### Computed Debye temperature, density and longitudinal speed of sound across crystals of space group Imm2

Runs with PET-OMat-S in UPET give the Debye temperature, density and longitudinal speed of sound of 9 crystals of space group Imm2 shown below. Unlike the other values, the mean atomic mass follows directly from the formula.

```
crystal	elastic Debye temperature (K)	density (g/cm³)	longitudinal speed of sound (km/s)	mean atomic mass (u)
Al2GaSbP2	370	3.60	5.7	51.23
Li2GeSe3	198	3.69	3.4	53.90
Ga2InP3	361	4.25	5.4	57.86
AlIn2Sb3	205	5.03	3.6	103.65
Ga2InAs3	275	5.17	4.3	79.84
MnZn2Te3	188	5.20	3.5	94.75
Ga2InSb3	218	5.35	3.7	103.26
Ga2InN3	517	6.27	6.4	49.38
VZnNi	370	7.76	5.4	58.34
```

The longitudinal speed of sound is highest for Ga2InN3, at 6.4 km/s, and lowest for Li2GeSe3, at 3.4 km/s. As a rule, where the Debye temperature is higher, the longitudinal speed of sound is higher too. Exceptions exist, among them Li2GeSe3 and MnZn2Te3. The Debye temperature of Li2GeSe3 is higher (198 K versus 188 K), while its longitudinal speed of sound is lower (3.4 km/s versus 3.5 km/s). The mean longitudinal speed of sound is 5.1 km/s for the 5 crystals that contain gallium and 4.0 km/s for all others.